# Crystals that contain caesium and their maximum zone-centre phonon frequency without LO shift, volume per atom and density

The following table contains calculated values: the maximum zone-centre phonon frequency without LO shift, volume per atom and density of 18 crystals that contain caesium, obtained with MACE-MPA-0 in MACE.

```
crystal                     max. phonon at Γ, no LO shift (cm⁻¹)  volume per atom (Å³)  density (g/cm³)
CsLiTa2O6 (R3m)                                            845.2                 13.76              7.2
CsCaHfNbO6 (F-43m)                                         791.1                 14.21              6.3
CsLuTi2O6 (Amm2)                                           732.9                 13.10              6.3
CsS2O6 (Fd-3m)                                             702.1                 11.47              4.7
CsLuHf2O6 (Pmm2)                                           700.1                 15.39              8.2
CsGaRe2O6 (P4/mmm)                                         659.2                 13.81              8.1
CsLiBi2O6 (R3)                                             557.3                 15.69              6.9
CsNaNiF6 (F-43m)                                           520.0                 17.46              3.5
Cs3CuF5 (P4/mbm)                                           475.8                 23.79              4.3
CsIrS2 (R-3m)                                              327.3                 26.75              6.0
CsAgGe2Cl6 (P4/mmm)                                        270.4                 28.42              3.5
Cs2SnPbCl6 (P4/mmm)                                        253.0                 36.90              3.6
Cs2Pb2Br3Cl3 (P-4m2)                                       226.6                 40.81              4.2
CsSrI2Cl (P4/mmm)                                          213.7                 48.22              3.5
Cs4TlCl5 (I4)                                              120.1                 42.32              3.6
CsI (rock salt)                                             64.1                 58.14              3.7
CsSnBr3 (cubic perovskite)                                  57.3                 40.76              4.0
CsI (CsCl type)                                             52.6                 51.16              4.2
```

- As the maximum zone-centre phonon frequency without LO shift increases, the volume per atom mostly decreases.
- Not every pair follows this pattern. For CsSrI2Cl the maximum zone-centre phonon frequency without LO shift is 213.7 cm⁻¹ and for CsSnBr3 it is 57.3 cm⁻¹, so CsSrI2Cl has the higher maximum zone-centre phonon frequency without LO shift, yet the volume per atom of CsSrI2Cl, 48.22 Å³, is larger than the 40.76 Å³ of CsSnBr3.
- The tendency is also not followed by CsLiTa2O6 and CsS2O6. In this pair it is CsLiTa2O6 that has the higher maximum zone-centre phonon frequency without LO shift, at 845.2 cm⁻¹ compared with 702.1 cm⁻¹ for CsS2O6. Its volume per atom, however, is larger, amounting to 13.76 Å³ as against 11.47 Å³.